Using SevenNet 0.13.0 at the SevenNet-l3i5 level, we obtain the elastic constant C33, density and elastic constant C13 of 8 crystals that contain barium, listed in the table.

| crystal | structure | C33 (GPa) | density (g/cm³) | C13 (GPa) |
|---|---|---|---|---|
| BaTiO3 | R3m | 192.50 | 5.714 | 27.2 |
| Ba2CuO2F | R-3m | 44.11 | 4.750 | 31.5 |
| BaSrTiSnO6 | I-4 | 260.62 | 6.008 | 104.2 |
| Ba3HfSn2O9 | P4/mmm | 277.77 | 7.301 | 81.1 |
| Ba2HfPbO6 | I4/m | 230.75 | 8.055 | 92.6 |
| BaCaRu2O6 | P4/mmm | 182.29 | 6.207 | 119.2 |
| BaSrIr2O6 | P4/mmm | 236.39 | 8.905 | 142.8 |
| Ba2CuS3 | P-6 | 37.53 | 3.386 | 14.0 |

The table shows a tendency for the elastic constant C13 to increase with the density. Ba3HfSn2O9 departs from this tendency. Its density is higher than that of BaSrTiSnO6 (7.301 g/cm³ against 6.008 g/cm³), but its elastic constant C13 is lower (81.1 GPa against 104.2 GPa). Among the crystals, BaSrIr2O6 reaches the highest density with 8.905 g/cm³, while Ba2CuS3 shows the lowest density with 3.386 g/cm³.

Whether each crystal can be made lies outside what these calculations show, and some exist only on paper.